**Computed density of states near the Fermi level and substitution energy of point defects in crystals that contain nitrogen**

This table holds calculated values, not measured ones: the density of states near the Fermi level and substitution energy of 9 point defects in crystals that contain nitrogen, obtained with PBEsol in VASP 6.6.1.

| crystal | crystal structure | defect | DOS within 0.4 eV of the Fermi level (states/eV per atom) | substitution energy (eV) |
|---|---|---|---|---|
| Zr3HfCN3 | R3m | O-doped, cell of 32 atoms | 0.27 | −1.58 |
| ZrTi2N3 | I4/mmm | Hf-doped, cell of 30 atoms | 0.39 | −0.29 |
| WN | WC type | Rh-doped, cell of 36 atoms | 0.44 | 0.02 |
| V2N3 | P-3m1 | Mo-doped, cell of 35 atoms | 0.46 | 1.14 |
| Hf3CN2 | P-3m1 | P-doped, cell of 24 atoms | 0.28 | 1.77 |
| ZrTi4N5 | I4/m | Mo-doped, cell of 40 atoms | 0.41 | 2.93 |
| MgGePb2N4 | I-4 | Ag-doped, cell of 32 atoms | 0.27 | 3.48 |
| HfTiN | Cmmm | Pb-doped, cell of 24 atoms | 0.52 | 4.63 |
| Ta2NbN3 | P3 | Bi-doped, cell of 36 atoms | 0.14 | 5.27 |

The substitution energy and the density of states near the Fermi level do not appear to be related in any clear way here. Of all the crystals here, Bi-doped Ta2NbN3 has the highest substitution energy (5.27 eV), while O-doped Zr3HfCN3 has the lowest (−1.58 eV). The mean substitution energy is 0.35 eV for the 3 crystals that contain zirconium and 2.72 eV for all other crystals here.